### Summary of densities across crystals that contain nitrogen

Entries: 11 crystals that contain nitrogen. Columns: densities, as calculated with PBE in the unnamed plane-wave code. Unlike the other columns, the mean atomic mass needs no calculation: the formula fixes it.

```
crystal     structure  mean atomic mass (u)  density (g/cm³)
Si4N             Immm                  25.3              2.4
ScAl2N3          Cmmm                  23.5              2.9
AlGaN        P4_2/mmc                  36.9              3.2
CaSc2N2         P-3m1                  31.6              3.3
Ge3N4          P6_3/m                  39.1              5.1
MgAuC2N2         C2/m                  45.6              5.1
GaIn3Sb2N2     P4/mmm                  85.7              5.3
Hf3TiN3        P6/mmm                  89.3              6.5
Ta2AlN3        P6/mmm                  71.8              9.8
TiW2N3          P-62m                  76.3             12.6
Hf7N              R-3                 157.9             12.9
```

Hf7N has the highest density (12.9 g/cm³), Si4N the lowest (2.4 g/cm³). Where the mean atomic mass is higher, the density is higher in most cases. GaIn3Sb2N2 and Ta2AlN3 run against this: GaIn3Sb2N2 has the higher mean atomic mass (85.7 u against 71.8 u), yet its density is lower, 5.3 g/cm³ against 9.8 g/cm³. Density equals mean atomic mass over volume per atom. GaIn3Sb2N2 has heavier atoms than Ta2AlN3, but they take up 27.0 Å³ against 12.2 Å³, and that is why GaIn3Sb2N2 ends up less dense.